Here are 10 films that contain nitrogen with their surface energy and minimum direct gap. The values come from r2SCAN calculations run in the unnamed code.

\begin{tabular}{lrrrr}
\hline
crystal & crystal structure & film & surface energy (J/m²) & minimum direct gap (eV) \\
\hline
GaInAsN(11-20) & R3m & 7.6 Å & 0.682 & 0.828 \\
YCN(010) & C2/m & 7.4 Å & 1.305 & 0.579 \\
In6PN5(10-10) & P31m & 10.9 Å & 1.378 & 0.654 \\
ScN(001) & rock salt & 6.8 Å & 1.380 & 0.542 \\
Mg3N2(10-10) & P6\_3/mmc & 9.0 Å & 1.418 & 0.629 \\
Mg2SbN3(100) & Cmc2\_1 & 5.1 Å & 1.435 & 1.714 \\
CdGeN2(010) & Pna2\_1 & 3.4 Å & 1.445 & 1.837 \\
SiGeN2O(100) & P2\_1 & 9.5 Å & 1.830 & 3.630 \\
Sc3GaIn2N6(010) & C2/m & 9.6 Å & 2.110 & 0.952 \\
Lu2Si3N4O3(100) & P-42\_1m & 11.4 Å & 2.752 & 1.871 \\
\hline
\end{tabular}

On the whole, minimum direct gap goes up with surface energy: where the surface energy is higher, the minimum direct gap tends to be larger too. Compare ScN(001) and GaInAsN(11-20): ScN(001) has a surface energy of 1.380 J/m² and GaInAsN(11-20) one of 0.682 J/m², so ScN(001) has the higher surface energy. Its minimum direct gap is smaller, though: 0.542 eV for ScN(001), 0.828 eV for GaInAsN(11-20).